# The surface energy and mean nearest-neighbour distance of films that contain gallium, as calculated

For 16 films that contain gallium, I calculated the surface energy and mean nearest-neighbour distance with PET-MAD-S 1.6+D3(BJ) in UPET, and the results are in the table below.

```
crystal          crystal structure    film  surface energy (J/m²)  mean nearest-neighbour distance (Å)
Ga2S3(11-20)                  R-3c   9.3 Å                   0.58                                2.275
Ga2BiSb(110)                 I-42d   6.7 Å                   0.61                                2.668
AgGaS2(110)                  I-42d   8.2 Å                   0.61                                2.295
Ga5SbAs4(11-20)                R3m   4.1 Å                   0.64                                2.429
GaCuS2(110)                  I-42d   5.7 Å                   0.72                                2.219
GaInP2(11-20)                 P3m1   8.0 Å                   0.78                                2.377
AlGa2Sb2As(100)               Imm2   6.4 Å                   0.79                                2.542
GaB2AsN2(010)                   Cm   4.5 Å                   0.79                                1.656
AlGa2P3(100)                 I-4m2   3.9 Å                   0.89                                2.286
Al3Ga2As5(100)               I-4m2   6.1 Å                   0.96                                2.431
BaGa2As2(010)               P2_1/c  20.2 Å                   1.01                                2.606
GaP(110)               zinc blende   5.8 Å                   1.09                                2.325
AlGaO3(100)                   C2/m   5.2 Å                   1.09                                1.834
Al4GaAs5(100)                  I-4  18.0 Å                   1.59                                2.454
Sc5GaN6(100)                  C2/m  13.5 Å                   1.68                                2.177
GaN(10-10)                wurtzite   8.4 Å                   2.07                                1.870
```

No clear link shows up between the mean nearest-neighbour distance and the surface energy in this set. GaN(10-10) has the highest surface energy in the table, at 2.07 J/m², and Ga2S3(11-20) the lowest, at 0.58 J/m². On average, the surface energy is 1.51 J/m² for the 3 crystals that contain nitrogen and 0.87 J/m² for the others. For Ga5SbAs4(11-20) and Al4GaAs5(100), a similar mean nearest-neighbour distance (2.429 Å, 2.454 Å) goes with a clearly different surface energy (0.64 J/m², 1.59 J/m²).